Table of density of states near the Fermi level and formation energy for crystals of space group P4/mmm

This table holds calculated density of states near the Fermi level and formation energy for 12 crystals of space group P4/mmm, obtained with BEEF-vdW in VASP 6.6.1.

| crystal | DOS within 0.2 eV of the Fermi level (states/eV per atom) | formation energy (eV/atom) |
|---|---|---|
| Cr5Mo3 | 0.72 | 0.085 |
| NbAl5Co4 | 0.55 | −0.547 |
| Ni5GeAs | 0.64 | −0.238 |
| AlNi5As | 0.23 | −0.365 |
| GaNi5As | 0.24 | −0.280 |
| In2Rh | 0.54 | −0.274 |
| NbAl5Rh4 | 0.33 | −0.929 |
| In2Co | 0.74 | 0.077 |
| Nb3Co2Cu | 1.06 | 0.007 |
| V3Cr5 | 0.65 | −0.074 |
| Hf3Pd5 | 0.54 | −0.746 |
| Ta3Cr5 | 0.64 | 0.007 |

- At the top of the range in density of states near the Fermi level stood Nb3Co2Cu with 1.06 states/eV per atom, and at the bottom AlNi5As with 0.23 states/eV per atom.
- As a tendency, crystals with a higher formation energy also showed a higher density of states near the Fermi level.
- A counterexample was GaNi5As compared with Hf3Pd5. Its formation energy of −0.280 eV/atom exceeded the −0.746 eV/atom of Hf3Pd5, but its density of states near the Fermi level of 0.24 states/eV per atom was lower than the 0.54 states/eV per atom of Hf3Pd5.
- Cr5Mo3 and Nb3Co2Cu likewise departed from the tendency. With 0.085 eV/atom, Cr5Mo3 had a higher formation energy than Nb3Co2Cu, which had 0.007 eV/atom, but the density of states near the Fermi level of Cr5Mo3 (0.72 states/eV per atom) was lower than that of Nb3Co2Cu (1.06 states/eV per atom).
- Averaged over the 3 crystals that contain cobalt, the density of states near the Fermi level was 0.78 states/eV per atom, compared with 0.50 states/eV per atom for the others.